Using SevenNet with SevenNet-0, the Poisson's ratio and elastic constant C12 were calculated for 13 crystals of space group P4/mmm that contain silver, and the results are gathered in the table.

```
crystal,Poisson's ratio,C12 (GPa)
LiAgF2,0.4110,45.3
Ba2InAgO4,0.3541,40.6
TiAl2Ag,0.3682,63.6
CoCu6Ag,0.3742,112.7
TaCo2Ag,0.3847,116.0
NiAg,0.3427,53.6
LiAgO,0.2990,37.3
Ag6AuPd,0.4167,93.2
Al4Ni3Ag,0.3884,133.0
LiErAg2,0.3440,22.3
NaAgO,0.2787,21.8
InAg2Au,0.4479,88.7
InAg2Ge,0.4834,71.3
```

The elastic constant C12 spans from 21.8 GPa for NaAgO up to 133.0 GPa for Al4Ni3Ag. Broadly, crystals with a higher Poisson's ratio also tend to have a higher elastic constant C12. InAg2Ge does not fit this tendency: its Poisson's ratio is higher than that of TaCo2Ag (0.4834 against 0.3847), yet its elastic constant C12 is lower (71.3 GPa against 116.0 GPa). The Poisson's ratio of LiAgF2, 0.4110, is close to that of Ag6AuPd, 0.4167. Their elastic constant C12 values, however, are clearly apart (45.3 GPa for LiAgF2 and 93.2 GPa for Ag6AuPd). The mean elastic constant C12 is 33.2 GPa among the 3 crystals that contain oxygen and 80.0 GPa among the rest.